10 films with (100) faces that contain oxygen. Columns: density of states near the Fermi level, work function, surface energy and mean nearest-neighbour distance. Values calculated with PBE, run in the unnamed plane-wave code.

```
crystal      crystal structure    film  DOS within 0.2 eV of the Fermi level (states/eV per atom)  work function (eV)  surface energy (J/m²)  mean nearest-neighbour distance (Å)
TiRuO4(100)            P-42_1m   4.7 Å                                                      1.002                 6.2                    1.1                                 1.84
VO2(100)              P4_2/mnm  11.5 Å                                                      0.456                 5.8                    0.4                                 1.85
TiNbO4(100)              I-4m2   3.9 Å                                                      0.434                 4.0                    0.5                                 1.88
TaWO4(100)             P-42_1m   5.0 Å                                                      0.415                 5.0                    1.3                                 1.91
RuWO4(100)                Cmmm  13.6 Å                                                      0.591                 5.6                    1.2                                 1.92
HfWO4(100)              Pmn2_1   7.6 Å                                                      0.325                 2.9                    1.3                                 1.97
IrO2(100)               rutile  11.3 Å                                                      0.818                 6.1                    1.9                                 1.97
HfNbO4(100)               Pmmn   3.6 Å                                                      0.214                 3.4                    0.7                                 1.98
LiTiO2(100)           I4_1/amd   6.1 Å                                                      0.243                 2.4                    0.9                                 1.98
Ti4O5(100)                I4/m   9.9 Å                                                      0.374                 2.5                    1.2                                 2.00
```

The largest mean nearest-neighbour distance belongs to Ti4O5(100) (2.00 Å) and the smallest to TiRuO4(100) (1.84 Å). Where the mean nearest-neighbour distance is larger, the work function is mostly smaller. Exception: IrO2(100) has the larger mean nearest-neighbour distance (1.97 Å vs 1.88 Å for TiNbO4(100)), but its work function is larger (6.1 eV vs 4.0 eV).